## Calculated density of states near the Fermi level and maximum atomic spin moment of films with (110) faces that contain nickel

Here we turn to 6 films with (110) faces that contain nickel, whose density of states near the Fermi level and maximum atomic spin moment were calculated with LDA. All calculations were made in VASP, and the table below sets out the results. The crystal structures had been relaxed beforehand with another method, PBE.

| crystal | crystal structure | film | DOS within 0.2 eV of the Fermi level (states/eV per atom) | max. spin moment of an atom (μB) |
|---|---|---|---|---|
| Al2CoNi(110) | P4/mmm | 10.2 Å | 0.612 | 0.002 |
| CoNiSi2(110) | Pmm2 | 6.6 Å | 0.630 | 0.000 |
| Co3Ni2Si5(110) | – | 10 Å, Ni at the surface | 0.779 | 0.126 |
| FeCoNi2B2(110) | Fmm2 | 7.3 Å | 0.999 | 2.512 |
| MnCo2Ni(110) | Pmm2 | 8.2 Å | 1.567 | 3.448 |
| Fe2NiRu(110) | P4/mmm | 8.4 Å | 1.743 | 2.774 |

The highest density of states near the Fermi level in the table belongs to Fe2NiRu(110) (1.743 states/eV per atom), the lowest to Al2CoNi(110) (0.612 states/eV per atom). Crystals with a larger maximum atomic spin moment tend to have a higher density of states near the Fermi level as well, though the rule is not without exceptions. The tendency does not hold for Al2CoNi(110) and CoNiSi2(110). Here the crystal with the larger maximum atomic spin moment, Al2CoNi(110) (0.002 μB against 0.000 μB), has the lower density of states near the Fermi level: 0.612 states/eV per atom against 0.630 states/eV per atom.